Crystals of three elements and their calculated mean nearest-neighbour distance and bulk modulus

The table below lists the mean nearest-neighbour distance and bulk modulus of 6 crystals of three elements, all of which were calculated with MACE-MPA-0 in MACE 0.3.16.

```
crystal   structure  mean nearest-neighbour distance (Å)  bulk modulus (GPa)
Ru4WMo3       P-6m2                                 2.73               275.9
FeCoPt6      I4/mmm                                 2.76               249.5
Fe9Pd2Pt     P4/mmm                                 2.64               147.6
MgZn5O6          C2                                 2.00               127.3
Mg6CdS7        R-3m                                 2.62                72.0
Zn4GeS6          Cc                                 2.30                46.5
```

At the upper end of the bulk modulus values stands Ru4WMo3 with 275.9 GPa, and at the lower end stands Zn4GeS6 with 46.5 GPa. The bulk modulus and the mean nearest-neighbour distance broadly rise together: crystals whose bulk modulus is higher usually also have a larger mean nearest-neighbour distance. One pair that departs from this trend is Ru4WMo3 and FeCoPt6. Although the bulk modulus of Ru4WMo3 is higher (275.9 GPa compared with 249.5 GPa), its mean nearest-neighbour distance of 2.73 Å is smaller than the 2.76 Å found for FeCoPt6.